### Table of maximum gap near the Fermi level and change in volume per atom for rubidium-doped crystals

We calculated the maximum gap near the Fermi level and change in volume per atom of 7 rubidium-doped crystals with r2SCAN. The calculations were run in VASP, and the results are collected in the table below.

| crystal | crystal structure | defect | max. gap near the Fermi level (eV) | change in volume (%) |
|---|---|---|---|---|
| CsCd4As3 | P4/mmm | Rb-doped, cell of 32 atoms | 0.580 | -0.7 |
| BaCu2S2 | I4/mmm | Rb-doped, cell of 25 atoms | 1.133 | 0.7 |
| K4HgP2 | R-3m | Rb-doped, cell of 28 atoms | 1.279 | 0.8 |
| K3NbO8 | I-42m | Rb-doped, cell of 48 atoms | 3.322 | 1.3 |
| KH | rock salt | Rb-doped, cell of 32 atoms | 3.792 | 1.3 |
| KI | rock salt | Rb-doped, cell of 32 atoms | 4.562 | 0.9 |
| K2MoO4 | C2/m | Rb-doped, cell of 28 atoms | 4.752 | 1.6 |

The maximum gap near the Fermi level and the change in volume per atom tend to go together here. Where the maximum gap near the Fermi level is larger, the change in volume per atom is mostly larger as well. Rb-doped KI and Rb-doped K3NbO8 show an exception. The maximum gap near the Fermi level is larger for Rb-doped KI (4.562 eV, against 3.322 eV for Rb-doped K3NbO8), yet the change in volume per atom of Rb-doped KI is smaller: 0.9 % against 1.3 %. Among these crystals the maximum gap near the Fermi level is largest for Rb-doped K2MoO4 and smallest for Rb-doped CsCd4As3, with values of 4.752 eV and 0.580 eV.